Calculated static permittivity, electronic permittivity and lattice parameter c for crystals of space group Cc

So what we're looking at is static permittivity, electronic permittivity and lattice parameter c for 10 crystals of space group Cc, all calculated with PBEsol in the unnamed plane-wave code.

```
crystal   static relative permittivity  electronic relative permittivity   c (Å)
MgZnTeSe                           9.3                              6.60  7.2911
Ca2MgS3                            6.6                              3.89  7.2709
Ga2S3                             10.4                              6.29  7.0041
Al2S3                              9.4                              5.13  6.9799
MgZnSeS                            8.3                              5.46  6.8567
Ga2TeSeS                           9.9                              7.15  7.1173
NaH3SeO5                           5.7                              2.43  8.1324
Al2TeSeS                           8.6                              6.15  7.1009
TiGeN2O                            9.3                              4.93  5.2430
Ca2MgSe3                           6.8                              4.26  7.5942
```

For static permittivity, the two ends are Ga2S3 at 10.4 and NaH3SeO5 at 5.7. So electronic permittivity and static permittivity tend to rise together, and a higher electronic permittivity generally means a higher static permittivity. If you compare MgZnSeS with TiGeN2O, it goes against the trend. MgZnSeS has the higher electronic permittivity (5.46 against 4.93), and still its static permittivity (8.3) is lower than that of TiGeN2O (9.3).